## Computed lattice parameter a, density and formation energy of crystals of space group Pm-3m that contain oxygen

Below are 10 crystals of space group Pm-3m that contain oxygen. Their lattice parameter a, density and formation energy come from calculations with SCAN, run in VASP 6.6.1. Keep in mind that the mean atomic mass is fixed by the formula. It is not an outcome of the calculations.

```
crystal   a (Å)  density (g/cm³)  formation energy (eV/atom)  mean atomic mass (u)
Ca3SiO   4.6950             2.64                      -1.648                 32.86
Mg3SiO   4.1649             2.69                      -1.150                 23.40
Ca3ZnO   4.8020             3.02                      -1.363                 40.32
Ca3SnO   4.8183             3.78                      -1.811                 50.99
Sr3SiO   5.0324             4.00                      -1.487                 61.39
Sr3ZnO   5.1466             4.19                      -1.224                 68.85
Ba3ZnO   5.4455             5.07                      -1.166                 98.67
Sr3PbO4  5.1675             6.43                      -2.568                 66.76
Cr3GaO   3.7960             7.34                      -0.241                 48.34
SrPb3O4  5.1931             9.17                      -1.527                 96.65
```

For most crystals here, the lattice parameter a and the mean atomic mass change in the same direction. A larger lattice parameter a usually comes with a higher mean atomic mass. The tendency does not hold everywhere. Take Ca3SiO and Cr3GaO. The lattice parameter a of Ca3SiO is 4.6950 Å and that of Cr3GaO is 3.7960 Å, so Ca3SiO has the larger lattice parameter a. Even so, the mean atomic mass of Ca3SiO is lower than that of Cr3GaO, 32.86 u compared with 48.34 u.

The series Mg3SiO 4.1649 Å, Ca3SiO 4.6950 Å, Sr3SiO 5.0324 Å follows one element down its group. Step by step, the lattice parameter a rises. The largest lattice parameter a in this set belongs to Ba3ZnO, and the smallest lattice parameter a belongs to Cr3GaO. Their values are 5.4455 Å and 3.7960 Å. Averaged over the 4 crystals that contain strontium, the lattice parameter a is 5.1349 Å. Averaged over all other crystals, it is 4.6203 Å.